For 9 sheets that contain sulfur, the electron affinity, band gap and ionisation energy were calculated with HSE06, using VASP 6.6.1, and the results are collected in the table. Structural relaxation was not part of these runs. It had been done before, with PBE+D3(BJ).

| crystal | form | electron affinity (eV) | band gap (eV) | ionisation energy (eV) |
|---|---|---|---|---|
| SnS2 | turned 180°, S over a deeper S | 5.04 | 2.3 | 7.30 |
| ZrSnS4 | 4 layers | 6.21 | 0.8 | 7.02 |
| ZrS2 | 3 layers | 5.13 | 1.8 | 6.90 |
| Hf3TiS8 | 3 layers | 5.32 | 1.4 | 6.72 |
| Hf2SeS3 | 2 layers | 4.94 | 1.5 | 6.47 |
| Cu2WS4 | 2 layers | 4.04 | 2.4 | 6.45 |
| As2S3 | single layer | 3.48 | 2.9 | 6.39 |
| Bi2Se2S | 3 layers | 5.03 | 0.8 | 5.84 |
| TiS3 | single layer | 4.70 | 1.1 | 5.84 |

Crystals with a higher ionisation energy tend to have a larger electron affinity as well. The tendency does not hold for Cu2WS4 compared with Bi2Se2S. With 6.45 eV its ionisation energy is higher than the 5.84 eV of Bi2Se2S, while its electron affinity of 4.04 eV is smaller than 5.03 eV. Of all crystals in the table, ZrSnS4 has the largest electron affinity, at 6.21 eV, and As2S3 the smallest, at 3.48 eV.